VASP was used with PBEsol to calculate Poisson's ratio, elastic constant C11, linear thermal expansion coefficient at 300 K and entropy at 298 K. The calculations cover 8 crystals of space group Pa-3. The table below gives the results.

```
crystal  Poisson's ratio  C11 (GPa)  linear thermal expansion at 300 K (×10⁻⁶/K)  entropy at 298 K (J/(K·mol of atoms))
PtP2              0.2375     430.86                                         4.95                                  21.06
CoSe2             0.2405     268.53                                        10.16                                  30.17
SnO2              0.2865     343.68                                         5.16                                  18.61
NiAs2             0.2973     272.01                                         9.63                                  29.12
RhSe2             0.3087     239.27                                         7.32                                  33.62
NiSe2             0.3102     180.16                                        12.22                                  33.93
CuS2              0.3108     138.60                                        14.18                                  29.52
AuSb2             0.3519     137.67                                         9.46                                  44.74
```

As a rule, the elastic constant C11 is lower in crystals whose Poisson's ratio is higher. SnO2 and CoSe2 are an example of an exception. Although the Poisson's ratio of SnO2 is higher, at 0.2865 against 0.2405, its elastic constant C11 is higher, at 343.68 GPa against 268.53 GPa.

The Poisson's ratio is almost equal for PtP2 (0.2375) and CoSe2 (0.2405). The elastic constant C11, however, is 430.86 GPa for the first and 268.53 GPa for the second. The Poisson's ratio is highest for AuSb2 (0.3519) and lowest for PtP2 (0.2375).